**Calculated band gap, volume per atom and density of crystals that contain gallium**

The table lists the band gap, volume per atom and density of 7 crystals that contain gallium, calculated with PBE+SOC in SIESTA 5.4.2.

| crystal | structure | band gap (eV) | volume per atom (Å³) | density (g/cm³) |
|---|---|---|---|---|
| GaP | WC type | 0.00 | 18.1 | 4.6 |
| Ga2PN | P3m1 | 0.00 | 16.4 | 4.7 |
| GaIn3N4 | P3m1 | 0.00 | 15.3 | 6.4 |
| Ga2AsP | P-4m2 | 0.74 | 22.6 | 4.5 |
| GaP | R-3m | 0.84 | 21.4 | 3.9 |
| GaP | wurtzite | 1.28 | 21.2 | 3.9 |
| GaP | zinc blende | 1.57 | 21.2 | 3.9 |

Crystals with a higher density tend to have a smaller band gap.